Electron affinity, ionisation energy and band gap for a set of sheets that contain rhenium

For each of 9 sheets that contain rhenium, the table shows the electron affinity, ionisation energy and band gap. These figures were computed with PBEsol, using GPAW.

| crystal | electron affinity (eV) | ionisation energy (eV) | band gap (eV) |
|---|---|---|---|
| TaReS4 | 4.390 | 5.7 | 1.4 |
| NbReSe4 | 4.083 | 5.4 | 1.3 |
| TaReSe4 | 4.051 | 5.3 | 1.2 |
| NbReWMoS8 | 4.450 | 5.6 | 1.2 |
| NbReW2S8 | 4.422 | 5.5 | 1.1 |
| Na2ReBr6 | 5.160 | 6.2 | 1.1 |
| Na2ReIBr5 | 5.133 | 6.1 | 1.0 |
| Na2ReI3Br3 | 5.134 | 6.0 | 0.9 |
| Na2ReI6 | 5.156 | 6.0 | 0.9 |

There is a broad trend in the table. A larger electron affinity tends to go with a smaller band gap, though not in every case. Compare TaReS4 with TaReSe4. With 4.390 eV against 4.051 eV, TaReS4 has the larger electron affinity. Its band gap, however, is larger, at 1.4 eV against 1.2 eV. The 3 crystals that contain iodine have a mean band gap of 0.9 eV. For the others, the mean is 1.2 eV.